### A comparison of formation energy and Poisson's ratio across crystals that contain tin

The following table lists 12 crystals that contain tin together with their formation energy and Poisson's ratio, values that were obtained from r2SCAN calculations carried out in VASP. The column of mean atomic masses stands apart from the rest, as these values follow from the formula rather than from the calculations.

| crystal | formation energy (eV/atom) | Poisson's ratio | mean atomic mass (u) |
|---|---|---|---|
| SnC (rock salt) | 1.2221 | 0.206 | 65.4 |
| Si5Sn3 (Amm2) | 0.1645 | 0.242 | 62.1 |
| Sn4TeSe2S (Pmmm) | −0.3466 | 0.309 | 99.1 |
| Sn3SeS2 (P-3m1) | −0.4116 | 0.263 | 83.2 |
| GeSnS4 (P222_1) | −0.4141 | 0.244 | 53.3 |
| SnS2 (I-42d) | −0.4305 | 0.261 | 60.9 |
| Sn3PbSe4 (Pm-3m) | −0.4646 | 0.264 | 109.9 |
| La3Sn (Cu3Au type) | −0.5599 | 0.275 | 133.9 |
| LaSn3 (Cu3Au type) | −0.5682 | 0.285 | 123.8 |
| CsSnCl3 (cubic perovskite) | −1.6145 | 0.315 | 71.6 |
| SnO2 (Pbca) | −1.8390 | 0.308 | 50.2 |
| SnO2 (P4_2/mnm) | −1.9021 | 0.299 | 50.2 |

The highest Poisson's ratio in the table is found for CsSnCl3, namely 0.315, and the lowest for SnC, namely 0.206. In most cases, a crystal whose Poisson's ratio is higher than that of another has the lower formation energy of the two, though some pairs depart from this pattern. The comparison between Sn4TeSe2S and Sn3PbSe4 does not fit this picture. The Poisson's ratio of Sn4TeSe2S is 0.309, higher than the 0.264 of Sn3PbSe4, but the formation energy of Sn4TeSe2S is higher, at −0.3466 eV/atom compared with −0.4646 eV/atom.